The calculations used MACE-MPA-0 as implemented in MACE. They were carried out for 13 crystals of space group C2/m. The table gives the resulting maximum zone-centre phonon frequency without LO shift, shear modulus and Debye temperature.

| crystal | max. phonon at Γ, no LO shift (cm⁻¹) | shear modulus (GPa) | elastic Debye temperature (K) |
|---|---|---|---|
| HfCu2Se3 | 213.0 | 19.97 | 202.14 |
| SrScFe4Ge4 | 218.2 | 39.31 | 320.01 |
| CoPt2Rh | 200.8 | 102.97 | 348.38 |
| Co3Ir2Si10 | 372.7 | 43.58 | 357.13 |
| CoCu5 | 241.0 | 54.20 | 363.17 |
| Co2PdPt | 214.3 | 92.76 | 374.77 |
| Al7Ni | 323.1 | 27.07 | 383.68 |
| MgNb2O6 | 856.1 | 43.18 | 446.57 |
| Zr3Nb2O10 | 587.8 | 85.27 | 557.05 |
| Ta2NbAl9 | 380.0 | 116.59 | 569.73 |
| V5WN6 | 453.4 | 107.35 | 587.91 |
| CrW3Mo2N6 | 620.9 | 188.91 | 605.54 |
| Ti2NbAl9 | 367.2 | 95.35 | 657.20 |

The table shows a tendency. A higher Debye temperature usually comes with a higher maximum zone-centre phonon frequency without LO shift. Compare Ti2NbAl9 with MgNb2O6. Ti2NbAl9 has the higher Debye temperature of the two, 657.20 K against 446.57 K. Its maximum zone-centre phonon frequency without LO shift is still lower, 367.2 cm⁻¹ against 856.1 cm⁻¹. This pair is an exception. The highest maximum zone-centre phonon frequency without LO shift in the table belongs to MgNb2O6, with 856.1 cm⁻¹. The lowest belongs to CoPt2Rh, with 200.8 cm⁻¹.